For 10 crystals of three elements, the formation energy, mean nearest-neighbour distance and density of states near the Fermi level were calculated with AM05, using VASP, and the results are collected in the following table.

```
crystal	structure	formation energy (eV/atom)	mean nearest-neighbour distance (Å)	DOS within 0.2 eV of the Fermi level (states/eV per atom)
ThSbSe	P4/nmm	-1.29	2.998	0.4
BaMgGe	P4/nmm	-0.54	3.034	0.1
HfNbC2	P4/mmm	-0.81	2.250	0.3
Al6CoIr3	P3m1	-0.64	2.478	0.6
Hf2AlC	R-3m	-0.69	2.429	0.3
MgCuSb	half-Heusler	-0.27	2.671	0.1
Al4Ni3Pt	Pm	-0.68	2.428	0.4
VPt4Ge	P-6m2	-0.31	2.544	1.0
Ge2PbC	P-6m2	0.68	2.176	0.1
Ta3Si5Ge	Cm	-0.50	2.663	0.3
```

No clear connection between the density of states near the Fermi level and the mean nearest-neighbour distance can be seen among these crystals.